# Calculated estimated Vickers hardness, elastic constant C11 and maximum zone-centre phonon frequency without LO shift for crystals that contain germanium

This table collects 10 crystals that contain germanium. Their estimated Vickers hardness, elastic constant C11 and maximum zone-centre phonon frequency without LO shift were calculated with VASP at the PBEsol level.

```
crystal   structure  estimated Vickers hardness (GPa)  C11 (GPa)  max. phonon at Γ, no LO shift (cm⁻¹)
Si3Ge3N8       R-3m                             31.01        593                                899.40
Si2GeC3      P6_3mc                             26.28        464                                916.13
Ge3N4         Fd-3m                             25.40        380                                825.80
GeSn2N4         R3m                             16.53        355                                786.73
SiGe2C        P-4m2                             11.42        205                                569.12
Si2Ge         I-4m2                              8.90        172                                478.14
Si5Ge3        P-4m2                              8.85        171                                474.66
SiGe         P6_3mc                              8.64        165                                482.50
Si4GeSn       I-4m2                              7.59        152                                461.73
Si2Ge3Sn      I-4m2                              7.02        138                                380.88
```

The highest elastic constant C11 in this set belongs to Si3Ge3N8 (593 GPa). The lowest belongs to Si2Ge3Sn (138 GPa). There is no pair of crystals here whose order by elastic constant C11 differs from their order by estimated Vickers hardness. Of the crystals in the table, 3 contain nitrogen. Their mean elastic constant C11 is 443 GPa, while the rest average 210 GPa.